Below are 8 point defects in crystals that contain aluminium with their maximum atomic spin moment and gap between filled and empty levels, all computed at the PBE0 level using the unnamed code. The structures had been relaxed beforehand with r2SCAN.

| crystal | crystal structure | defect | max. spin moment of an atom (μB) | gap between filled and empty levels (eV) |
|---|---|---|---|---|
| InAlN2 | I-42d | In vacancy, cell of 31 atoms | 0.175 | 0.0 |
| GaAlN2 | P3m1 | 8.33% Zn | 0.236 | 0.0 |
| Al2GaInN4 | Cm | Ga vacancy (site 2 of 2), cell of 31 atoms | 0.567 | 1.1 |
| AlBN2 | Pmc2_1 | Cd-doped, cell of 32 atoms | 0.224 | 1.2 |
| YSc3AlN5 | Cm | N interstitial, cell of 51 atoms | 0.155 | 1.6 |
| ScAlN2 | Pna2_1 | Al vacancy, cell of 31 atoms | 0.533 | 1.7 |
| ScAlO3 | R3c | 12.5% Pb | 0.152 | 2.0 |
| YAlO3 | R32 | Y vacancy, cell of 39 atoms | 0.496 | 2.6 |

Within this set, gap between filled and empty levels and maximum atomic spin moment appear unrelated. Mean gap between filled and empty levels: 1.8 eV for the 3 crystals that contain scandium, 1.0 eV for the others.